Density, formation energy and mean nearest-neighbour distance for a set of crystals that contain gallium

Listed: density, formation energy and mean nearest-neighbour distance of 9 crystals that contain gallium, computed with r2SCAN in VASP 6.6.1.

| crystal | structure | density (g/cm³) | formation energy (eV/atom) | mean nearest-neighbour distance (Å) |
|---|---|---|---|---|
| Ga7Ge5 | Cm | 6.4 | 0.21 | 2.6373 |
| Ga2BN3 | R3 | 5.7 | -0.62 | 1.7149 |
| AlGa4As5 | Imm2 | 5.0 | -0.49 | 2.4530 |
| Ga3InAs4 | Pm-3m | 6.5 | -0.03 | 2.7173 |
| Al2Ga4As3P3 | P1 | 4.2 | -0.54 | 2.3833 |
| GaIn5N6 | P-4m2 | 6.8 | -0.18 | 2.1189 |
| ScAl6Ga4InN12 | P1 | 4.7 | -1.20 | 1.9109 |
| Al3Ga2In5Sb6As4 | Pm | 5.2 | -0.30 | 2.6193 |
| Ga3In2Sb4As | Cm | 5.6 | -0.26 | 2.6178 |

Where the formation energy is higher, the mean nearest-neighbour distance is usually larger as well. The trend is not followed by GaIn5N6 and AlGa4As5. The formation energy of GaIn5N6 is higher (-0.18 eV/atom, against -0.49 eV/atom for AlGa4As5), while the mean nearest-neighbour distance of GaIn5N6, at 2.1189 Å, is smaller than the 2.4530 Å of AlGa4As5. The largest mean nearest-neighbour distance is found for Ga3InAs4 (2.7173 Å), the smallest for Ga2BN3 (1.7149 Å).